On the density of states near the Fermi level, distance to the site's neighbours and change in volume per atom of point defects in crystals that contain silicon

Calculations with PBE in GPAW 26.7.0 yield the density of states near the Fermi level, distance to the site's neighbours and change in volume per atom of 12 point defects in crystals that contain silicon, which the table collects.

```
crystal	crystal structure	defect	DOS within 0.4 eV of the Fermi level (states/eV per atom)	mean distance to neighbours (Å)	change in volume (%)
Si3Ge5C2	Cm	20% Sb	0.2	2.6561	4.76
CoNi3Si8	Pm-3m	Ga-doped, cell of 24 atoms	0.2	2.4038	0.80
PtIrSiGe	Pm	25% Zn, −1.5% biaxial strain in the (001) plane	0.3	2.6893	-0.31
SiGe4C5	Cm	Ga-doped, cell of 30 atoms	0.1	2.0677	0.02
CoSi2	fluorite	Ni-doped, cell of 24 atoms	0.3	2.3518	0.28
Ta2NbSi6	C222	Hf-doped, cell of 36 atoms	0.3	2.7447	0.78
Ni6SiGe	P4/mmm	16.7% Al	0.7	2.5068	4.32
SiSn2C	P3m1	11.1% N	0.2	2.3289	0.27
Si3Ge4Sn3C2	Pmm2	25% As	0.3	2.5696	0.96
Ni3PtSi2Ge2	P4mm	25% Al, −1% biaxial strain in the (001) plane	0.3	2.6265	0.47
SrPtSi	P2_13	12.5% Ca	0.3	3.6523	-0.86
Si2GeC	P3m1	12.5% B	0.1	2.0617	1.03
```

The change in volume per atom ranges from -0.86 % for SrPtSi with 12.5% Ca to 4.76 % for Si3Ge5C2 with 20% Sb. Between distance to the site's neighbours and change in volume per atom, the values in the table reveal no clear connection. A mean change in volume per atom of -0.23 % is found for the 3 crystals that contain platinum, compared with 1.47 % for the rest. For Si3Ge5C2 with 20% Sb and PtIrSiGe with 25% Zn, the distance to the site's neighbours is almost the same (2.6561 Å and 2.6893 Å), while the change in volume per atom is 4.76 % for the first and -0.31 % for the second.